This table holds calculated density of states near the Fermi level and density of 12 crystals of space group P-6m2. Method: r2SCAN+D3(BJ), program: unnamed code.

| crystal | DOS within 0.2 eV of the Fermi level (states/eV per atom) | density (g/cm³) |
|---|---|---|
| NbReS4 | 0.67 | 6.096 |
| TiTaSe4 | 0.52 | 6.912 |
| NbMoS4 | 0.45 | 4.706 |
| HfTaSe4 | 0.43 | 8.028 |
| GaAgSeS | 0.40 | 4.933 |
| TaWSe4 | 0.39 | 8.855 |
| TaMoSe4 | 0.39 | 7.735 |
| InCuAg2 | 0.25 | 9.585 |
| HfWS4 | 0.20 | 6.833 |
| HfMoS4 | 0.19 | 5.603 |
| HfIn2CdO6 | 0.10 | 7.489 |
| In2CdGeO6 | 0.07 | 6.567 |

Here the density of states near the Fermi level says little about the density. 5 crystals here contain sulfur. Their density averages 5.634 g/cm³, against 7.882 g/cm³ for the others. Density ranges from 4.706 g/cm³ for NbMoS4 to 9.585 g/cm³ for InCuAg2.